Computed minimum optical phonon frequency, maximum zone-centre phonon frequency without LO shift and density of crystals that contain sodium

We look at 6 crystals that contain sodium in this table. The minimum optical phonon frequency, maximum zone-centre phonon frequency without LO shift and density were calculated with MACE-MPA-0+D3(BJ), using MACE.

```
crystal	structure	min. optical phonon at Γ (cm⁻¹)	max. phonon at Γ, no LO shift (cm⁻¹)	density (g/cm³)
Na2ZnSnO4	C222_1	54.14	646	4.06
NaTaO3	P4/mbm	53.67	914	6.95
NaSbP2Se6	C2	15.21	434	4.39
NaSbO3	Cmcm	-94.58	802	5.55
Na3InF6	Fm-3m	-133.33	534	3.18
NaLaZr2O6	I-42m	-133.48	774	5.34
```

NaTaO3 has the highest density in the table, at 6.95 g/cm³. Na3InF6 has the lowest density, at 3.18 g/cm³. Compare the maximum zone-centre phonon frequency without LO shift with the density. On the whole, a higher maximum zone-centre phonon frequency without LO shift comes with a higher density. Compare Na2ZnSnO4 with NaSbP2Se6. The maximum zone-centre phonon frequency without LO shift is 646 cm⁻¹ for Na2ZnSnO4 and 434 cm⁻¹ for NaSbP2Se6. By the tendency, you would expect the opposite of what we find: the density of Na2ZnSnO4 is lower, 4.06 g/cm³ against 4.39 g/cm³. In the phonon table, watch for negative numbers. Each one stands for an imaginary frequency. If any appear, the structure is not stable in this form.